### Computed maximum gap near the Fermi level and defect formation energy for a set of fluorine interstitials

For 9 fluorine interstitials, the maximum gap near the Fermi level and defect formation energy are given in the following table. The values were obtained from calculations with PBE in VASP 6.6.1.

```
crystal     crystal structure                            defect  max. gap near the Fermi level (eV)  defect formation energy (eV)
Ge                   P4_32_12  F interstitial, cell of 25 atoms                                 0.3                        -1.991
AlGa5As6                   Cm  F interstitial, cell of 37 atoms                                 0.3                        -2.127
GaInP2                  P-4m2  F interstitial, cell of 33 atoms                                 0.8                        -1.050
AlCuO2               P6_3/mmc  F interstitial, cell of 33 atoms                                 1.0                        -0.921
Si3GeSn2N8               Imm2  F interstitial, cell of 29 atoms                                 1.4                         0.139
AlGa3P4                 P-4m2  F interstitial, cell of 33 atoms                                 1.6                        -1.776
Al3GaIn2N6                 Cm  F interstitial, cell of 37 atoms                                 1.7                         0.085
Li6ZnCl8                Fm-3m  F interstitial, cell of 31 atoms                                 3.2                        -0.295
LiIO3                    P6_3  F interstitial, cell of 31 atoms                                 3.3                         0.284
```

A higher defect formation energy mostly goes with a larger maximum gap near the Fermi level in this table, but not in every case. An exception to this tendency is formed by the F interstitial in AlCuO2 and the F interstitial in AlGa3P4. The defect formation energy of the F interstitial in AlCuO2 is higher (-0.921 eV against -1.776 eV), yet its maximum gap near the Fermi level (1.0 eV) is smaller than that of the F interstitial in AlGa3P4 (1.6 eV).

Only neutral defects are treated, and each energy is given relative to the pure elements with which atoms are exchanged.